Calculated net spin moment per atom and volume per atom in crystals that contain mercury

Calculations with PBE+U in VASP 6.6.1 gave net spin moment per atom and volume per atom for 13 crystals that contain mercury. The table collects the results. No calculation enters the mean atomic mass. It is fixed by the composition.

```
crystal      structure  mean atomic mass (u)  net moment per atom (μB)  volume per atom (Å³)
V3FeHgO10         C2/m                 37.95                       0.3                 14.06
LiFeHgF6         P-31c                 41.93                       0.0                 13.19
V3HgO7             R-3                 42.31                       0.0                 13.61
NaVHgO4           Cmcm                 48.36                       0.0                 15.36
FeHgGe2O6         C222                 49.77                       0.0                 17.39
V2Hg2OF6      I4_1/amd                 57.55                       0.0                 14.80
KNiHg3F9         P-6c2                 62.18                       0.1                 19.32
Ba3MnHgO6         R-3c                 69.41                       0.0                 16.34
MnHg2F4           Pbam                 76.02                       0.0                 17.74
EuCd2Hg2      P4_2/mnm                155.59                       1.5                 27.32
Ba3Eu2Hg5Sn      P-6m2                167.05                       1.4                 34.72
Gd3Hg4Ge        I4/mcm                168.34                       2.8                 25.37
Ba2GdZnHg10       Immm                178.80                       0.0                 27.91
```

The table shows a tendency. As the mean atomic mass grows, the volume per atom mostly grows as well. Compare LiFeHgF6 with V3FeHgO10. The mean atomic mass of LiFeHgF6 is higher: 41.93 u against 37.95 u. The volume per atom of LiFeHgF6 is smaller: 13.19 Å³ against 14.06 Å³. At 34.72 Å³, Ba3Eu2Hg5Sn has the largest volume per atom in the table. At the other end stands LiFeHgF6, with 13.19 Å³.